The substitution energy, distance to the site's neighbours and maximum gap near the Fermi level of antimony-doped crystals that contain tellurium

We look at 9 antimony-doped crystals that contain tellurium in this table. The columns hold the substitution energy, distance to the site's neighbours and maximum gap near the Fermi level. Every value was calculated with GPAW using PBEsol.

| crystal | crystal structure | defect | substitution energy (eV) | mean distance to neighbours (Å) | max. gap near the Fermi level (eV) |
|---|---|---|---|---|---|
| GeTe | R3m | Sb-doped, cell of 32 atoms | 0.626 | 2.8848 | 0.231 |
| Ge4SnTe4Se | Cm | Sb-doped, cell of 30 atoms | 0.634 | 2.8647 | 0.231 |
| GaCuTe2 | I-42d | Sb-doped, cell of 32 atoms | 0.747 | 2.5551 | 0.304 |
| GeSnTeSe | R3m | Sb-doped, cell of 28 atoms | 0.767 | 2.7892 | 0.253 |
| Ga7Te10 | R32 | Sb-doped, cell of 34 atoms | 0.830 | 2.6304 | 0.769 |
| ZnTe | zinc blende | Sb-doped, cell of 32 atoms | 1.387 | 2.5587 | 1.192 |
| CdTe | Imm2 | Sb-doped, +1% biaxial strain in the (110) plane, cell of 32 atoms | 1.473 | 2.7405 | 0.450 |
| Zn2CdTeS2 | P3m1 | Sb-doped, cell of 36 atoms | 2.024 | 2.6180 | 0.269 |
| Al6Te2Se3S | – | Sb-doped, sheet, cell of 36 atoms | 2.380 | 2.6066 | 1.223 |

The maximum gap near the Fermi level and the distance to the site's neighbours tend to move in opposite directions in this table. A crystal with a larger maximum gap near the Fermi level will most often have a smaller distance to the site's neighbours. A few may break the pattern. Not every pair follows the trend. For Sb-doped Ga7Te10 the maximum gap near the Fermi level is 0.769 eV and the distance to the site's neighbours is 2.6304 Å. For Sb-doped GaCuTe2 they are 0.304 eV and 2.5551 Å. So Sb-doped Ga7Te10 has the larger maximum gap near the Fermi level, but its distance to the site's neighbours is larger. Look also at Sb-doped CdTe and Sb-doped Zn2CdTeS2. Here Sb-doped CdTe has the larger maximum gap near the Fermi level of the two, with 0.450 eV against 0.269 eV. Still, its distance to the site's neighbours of 2.7405 Å is larger than the 2.6180 Å found for Sb-doped Zn2CdTeS2. These are neutral defects. Their energies are given for atoms exchanged with the pure elements.